Data brief on crystals of space group I4/mmm: Debye temperature and elastic constant C33

This brief covers 11 crystals of space group I4/mmm. The Debye temperature and elastic constant C33 in the table come from my r2SCAN calculations in VASP.

| crystal | elastic Debye temperature (K) | C33 (GPa) |
|---|---|---|
| Sc2Al4FeGe2 | 485 | 203.0 |
| ThRu2Ge2 | 343 | 254.0 |
| K5Sr2P3 | 248 | 35.5 |
| Si | 577 | 201.9 |
| V2Ga | 505 | 266.5 |
| Al2Ru | 642 | 301.2 |
| V2In | 458 | 215.4 |
| Ge | 325 | 147.7 |
| Sc2InN3 | 704 | 340.0 |
| V2Al | 600 | 249.3 |
| Sc2FeGe2Sn4 | 261 | 161.3 |

Where the elastic constant C33 is higher, the Debye temperature is usually higher too. Compare ThRu2Ge2 with Si: ThRu2Ge2 has the higher elastic constant C33 (254.0 GPa versus 201.9 GPa), but a Debye temperature (343 K) that is lower than that of Si (577 K).